Listed here are 12 crystals of space group R-3m together with their elastic constant C33 and elastic constant C44, each obtained from a PET-MAD-S 1.6+D3(BJ) calculation in UPET.

| crystal | C33 (GPa) | C44 (GPa) |
|---|---|---|
| NaSbF4 | 73.70 | 31.2 |
| Sc3Al4InN8 | 538.43 | 163.0 |
| NaBiF4 | 45.74 | 21.7 |
| ZnGeN2 | 445.45 | 68.2 |
| NaAsF4 | 82.70 | 35.5 |
| KCoO2 | 292.29 | 71.7 |
| KLaBr4 | 24.12 | 11.6 |
| B4PN3 | 15.88 | 0.0 |
| NaPF4 | 83.75 | 31.9 |
| YSc2InN4 | 380.77 | 111.5 |
| RbLaF4 | 67.81 | 22.9 |
| BP | 414.33 | 135.9 |

Of all entries, B4PN3 has the lowest elastic constant C44 at 0.0 GPa, and Sc3Al4InN8 the highest at 163.0 GPa. As a rule, though with some exceptions, the crystals with the higher elastic constants C33 also have the higher elastic constants C44. Not every pair follows the pattern. For ZnGeN2 and YSc2InN4, the elastic constants C33 are 445.45 GPa and 380.77 GPa, so ZnGeN2 has the higher elastic constant C33, yet the elastic constants C44 are 68.2 GPa and 111.5 GPa, and the elastic constant C44 of ZnGeN2 is the lower one.